Here we look at 10 crystals that contain antimony. Their density and formation energy, given in the table, come from calculations with PBE carried out in GPAW 26.7.0.

\begin{tabular}{lrrr}
\hline
crystal & structure & density (g/cm³) & formation energy (eV/atom) \\
\hline
ZrHgSbN & P3m1 & 6.6 & 0.16 \\
Cu2AgSb & P3m1 & 8.4 & 0.14 \\
VMnSb2 & P-3m1 & 7.2 & -0.01 \\
GeSb2Te2Se2 & Pmm2 & 5.6 & -0.07 \\
AlGa6InSb8 & F-43m & 5.2 & -0.16 \\
In3Sb2As & Imm2 & 5.4 & -0.16 \\
Ga3Sb2As & P3m1 & 5.2 & -0.21 \\
Al2GaSbAs2 & P3m1 & 4.2 & -0.31 \\
Al3Ga3SbAs5 & Cm & 4.4 & -0.35 \\
Y4Sb2Se3 & P-43m & 4.2 & -1.01 \\
\hline
\end{tabular}

Broadly speaking, the crystals with a higher formation energy are also those with a higher density, though the link is a tendency rather than a rule. ZrHgSbN and Cu2AgSb go against this tendency. ZrHgSbN has the higher formation energy (0.16 eV/atom against 0.14 eV/atom), yet its density is lower: 6.6 g/cm³ against 8.4 g/cm³. The formation energy is highest for ZrHgSbN, at 0.16 eV/atom, and lowest for Y4Sb2Se3, at −1.01 eV/atom.

We should expect the volumes from PBE to be slightly too large and the densities correspondingly slightly too low.